Table of effective electron mass, electron affinity and effective hole mass, sheets that contain selenium

Calculated values (LDA, GPAW) of the effective electron mass, electron affinity and effective hole mass are tabulated for 11 sheets that contain selenium. Relaxation of the structures had been done with r2SCAN+D3(BJ) in advance.

| crystal | form | electron mass (mₑ) | electron affinity (eV) | hole mass (mₑ) |
|---|---|---|---|---|
| AlSe | 3 layers | 0.356 | 3.86 | 1.096 |
| W2Se3S | single layer | 0.373 | 3.91 | 0.442 |
| MoSe2 | single layer | 0.517 | 4.15 | 0.629 |
| Ga2SeS | 2 layers | 0.170 | 4.25 | 2.868 |
| WMoSe2S2 | 2 layers | 0.471 | 4.30 | 1.373 |
| Sn2SeS3 | single layer | 0.346 | 5.33 | 0.439 |
| HfSe2 | 4 layers | 0.331 | 5.38 | 0.161 |
| ZrSeS | 2 layers | 0.545 | 5.50 | 0.204 |
| Hf3SeS5 | 3 layers | 0.415 | 5.51 | 0.224 |
| Zr2Se3S | 2 layers | 0.385 | 5.55 | 0.165 |
| SnSeS | 3 layers | 0.342 | 5.56 | 0.386 |

As a rule, the electron affinity falls as the effective hole mass rises in this table. SnSeS and HfSe2 run against this. SnSeS has the larger effective hole mass (0.386 mₑ against 0.161 mₑ), but its electron affinity, 5.56 eV, is larger than the 5.38 eV of HfSe2. W2Se3S (effective hole mass 0.442 mₑ, electron affinity 3.91 eV) and Sn2SeS3 (effective hole mass 0.439 mₑ, electron affinity 5.33 eV) match in the one property but not in the other.